Single layers: effective hole mass and minimum direct gap

I ran LDA calculations in GPAW for 13 single layers, and the table collects the resulting effective hole mass and minimum direct gap. For the structures themselves, a relaxation with PBE+D3(BJ) was done first, and these calculations start from it.

```
crystal,hole mass (mₑ),minimum direct gap (eV)
ZrHfS4,0.22,0.9
BiSb5Te6Se3,0.22,1.0
HfS3,0.45,1.0
ZrSe2,0.16,1.0
Sn5SeS9,0.42,1.0
BiAsTeSe2,0.66,1.1
Bi3SbTe3Se3,0.48,1.1
Sn3Se5S,0.38,1.2
ScBiSb2Te6,0.88,1.2
MoSe2,0.66,1.5
Y2Bi2Te3Se3,0.45,1.6
Mg4H2O5,0.75,2.7
MgI2,0.87,4.2
```

Looking at the effective hole mass, the range runs from 0.16 mₑ for ZrSe2 up to 0.88 mₑ for ScBiSb2Te6. Crystals with a larger minimum direct gap tend to have a larger effective hole mass as well, though this is a tendency rather than a strict rule. Y2Bi2Te3Se3 goes against this. Its minimum direct gap is larger than that of BiAsTeSe2 (1.6 eV against 1.1 eV), yet its effective hole mass is smaller (0.45 mₑ against 0.66 mₑ). Sn3Se5S and HfS3 are another exception: Sn3Se5S has the larger minimum direct gap of the two (1.2 eV against 1.0 eV), yet its effective hole mass is smaller, at 0.38 mₑ compared with 0.45 mₑ for HfS3.